### Defect formation energy and maximum shift of a host atom across a set of oxygen interstitials in crystals that contain selenium

For 11 oxygen interstitials in crystals that contain selenium, the table gives defect formation energy and maximum shift of a host atom as calculated with PBE+D3(BJ) in VASP.

<table>
<tr><th>crystal</th><th>crystal structure</th><th>defect</th><th>defect formation energy (eV)</th><th>max. shift of a host atom (Å)</th></tr>
<tr><td>NbWTeSe3</td><td>P3m1</td><td>O interstitial, cell of 25 atoms</td><td>−0.7</td><td>1.09</td></tr>
<tr><td>TiSe2</td><td>CdI2 type</td><td>O interstitial, cell of 28 atoms</td><td>−1.0</td><td>0.89</td></tr>
<tr><td>NbWSeS3</td><td>P3m1</td><td>O interstitial, cell of 25 atoms</td><td>−0.3</td><td>0.74</td></tr>
<tr><td>TiMoSe2S2</td><td>P-6m2</td><td>O interstitial, cell of 25 atoms</td><td>−1.7</td><td>0.70</td></tr>
<tr><td>NbMoSe2S2</td><td>P3m1</td><td>O interstitial, −0.8% biaxial strain in the (0001) plane, cell of 25 atoms</td><td>−0.8</td><td>0.53</td></tr>
<tr><td>BiSb3Se6</td><td>R3m</td><td>O interstitial, cell of 31 atoms</td><td>−0.4</td><td>0.52</td></tr>
<tr><td>NbMoSe4</td><td>P-6m2</td><td>O interstitial, cell of 25 atoms</td><td>−0.7</td><td>0.48</td></tr>
<tr><td>VWSe2S2</td><td>P3m1</td><td>O interstitial, cell of 25 atoms</td><td>−0.3</td><td>0.46</td></tr>
<tr><td>TiSn2Se3S3</td><td>P3m1</td><td>O interstitial, cell of 37 atoms</td><td>−0.5</td><td>0.38</td></tr>
<tr><td>NbTeSe</td><td>P-6m2</td><td>O interstitial, cell of 25 atoms</td><td>−2.2</td><td>0.12</td></tr>
<tr><td>NbWSe2S2</td><td>P-6m2</td><td>O interstitial, cell of 25 atoms</td><td>−0.5</td><td>0.12</td></tr>
</table>

In this table the defect formation energy and the maximum shift of a host atom show no clear relation.

Neutral defects only: the energies assume that atoms are exchanged with the pure elements.